For 12 crystals that contain tellurium, the table gives the mean nearest-neighbour distance and density as calculated with AM05 in ABINIT. Unlike the other columns, the mean atomic mass is fixed by the chemical formula.

| crystal | structure | mean atomic mass (u) | mean nearest-neighbour distance (Å) | density (g/cm³) |
|---|---|---|---|---|
| KLiTe2 | P6_3/mmc | 75 | 3.040 | 3.534 |
| GeSn2Te2Se | P-3m1 | 107 | 2.982 | 6.420 |
| MgTe | rock salt | 76 | 2.961 | 4.859 |
| Ca2TeSe | R3m | 72 | 2.887 | 3.049 |
| MgTe | zinc blende | 76 | 2.801 | 3.727 |
| MgTe | wurtzite | 76 | 2.800 | 3.726 |
| Mg2TeSe | P3m1 | 64 | 2.639 | 3.530 |
| Mg2TeSe | R3m | 64 | 2.638 | 3.532 |
| ZnTe | wurtzite | 96 | 2.636 | 5.673 |
| Zn2TeSe | R3m | 84 | 2.496 | 5.514 |
| BeTe | zinc blende | 68 | 2.433 | 5.116 |
| BeTe | wurtzite | 68 | 2.430 | 5.115 |

The density and the mean atomic mass tend to rise together. Compare BeTe (zinc blende) with MgTe (wurtzite): the density is 5.116 g/cm³ and 3.726 g/cm³, so BeTe (zinc blende) has the higher density. The mean atomic mass of BeTe (zinc blende) (68 u) is nevertheless lower than that of MgTe (wurtzite) (76 u). Although the atoms of MgTe (wurtzite) are heavier on average than those of BeTe (zinc blende), the density of MgTe (wurtzite) is lower. This follows from the volume per atom, which is 33.8 Å³ for MgTe (wurtzite) and 22.2 Å³ for BeTe (zinc blende). Since density is mean atomic mass over volume per atom, the larger volume accounts for the difference. The same deviation also occurs for BeTe (wurtzite) and KLiTe2. With 5.115 g/cm³, BeTe (wurtzite) has the higher density of the two (KLiTe2: 3.534 g/cm³), yet its mean atomic mass of 68 u is lower than the 75 u of KLiTe2. KLiTe2 has heavier atoms than BeTe (wurtzite) and is nevertheless less dense. Its atoms take up more room, 35.4 Å³ per atom compared with 22.2 Å³, and since density is mean atomic mass over volume per atom, this is what makes KLiTe2 the less dense crystal. Highest value of density: GeSn2Te2Se, 6.420 g/cm³. Lowest value: Ca2TeSe, 3.049 g/cm³.